For 9 crystals of the WC type, the formation energy and lattice parameter c were calculated with rSCAN, using GPAW 26.7.0, and are collected in the following table. The mean atomic mass is listed for reference. It follows from the formula and is not a result of the calculations.

| crystal | formation energy (eV/atom) | c (Å) | mean atomic mass (u) |
|---|---|---|---|
| RuSi | −0.447 | 3.5821 | 65 |
| TiAl | −0.276 | 4.6211 | 37 |
| NbP | −1.130 | 3.3205 | 62 |
| AlN | −0.749 | 2.5605 | 20 |
| SnSb | 0.286 | 5.6495 | 120 |
| WP | −0.455 | 3.1931 | 107 |
| IrRu | −0.022 | 4.3316 | 147 |
| TaAl | −0.225 | 4.6147 | 104 |
| TaP | −1.051 | 3.3151 | 106 |

A tendency can be seen for the formation energy to be higher where the lattice parameter c is larger. An exception is seen with TiAl and IrRu: TiAl has the larger lattice parameter c (4.6211 Å against 4.3316 Å), yet its formation energy (−0.276 eV/atom) is lower than that of IrRu (−0.022 eV/atom). The lattice parameter c ranges from 2.5605 Å for AlN to 5.6495 Å for SnSb.